Table of maximum zone-centre phonon frequency without LO shift, elastic constant C44 and elastic constant C13 for crystals of four elements

This entry covers 9 crystals of four elements. Their maximum zone-centre phonon frequency without LO shift, elastic constant C44 and elastic constant C13 come from PBEsol calculations run in the unnamed code.

```
crystal,structure,"max. phonon at Γ, no LO shift (cm⁻¹)",C44 (GPa),C13 (GPa)
InAgHg2Te4,I-42m,160.85,20.5,38
Al4GaAsP4,R3m,465.64,40.0,44
ZnCu2PbS4,I-42m,316.33,34.1,64
Cu2ZnSnS4,I-42m,343.33,42.7,67
Sc2CuAgS4,I-4,360.55,9.7,70
Ba2ZrPbO6,P4/mmm,692.81,71.2,75
Hf2SiGeS2,P-4m2,328.76,89.6,82
Si3GeSnC3,R3m,812.53,30.0,86
Zr2TiNbN4,P-6m2,668.43,116.0,153
```

The maximum zone-centre phonon frequency without LO shift ranges from 160.85 cm⁻¹ for InAgHg2Te4 up to 812.53 cm⁻¹ for Si3GeSnC3. A higher maximum zone-centre phonon frequency without LO shift tends to come with a higher elastic constant C13 in this table. Al4GaAsP4 and Hf2SiGeS2 go against this: Al4GaAsP4 has a maximum zone-centre phonon frequency without LO shift of 465.64 cm⁻¹ and Hf2SiGeS2 one of 328.76 cm⁻¹, but the elastic constant C13 is 44 GPa for Al4GaAsP4 and 82 GPa for Hf2SiGeS2, so that of Al4GaAsP4 is lower.

These results do not settle whether each crystal can be made in practice, and some of the crystals are purely hypothetical.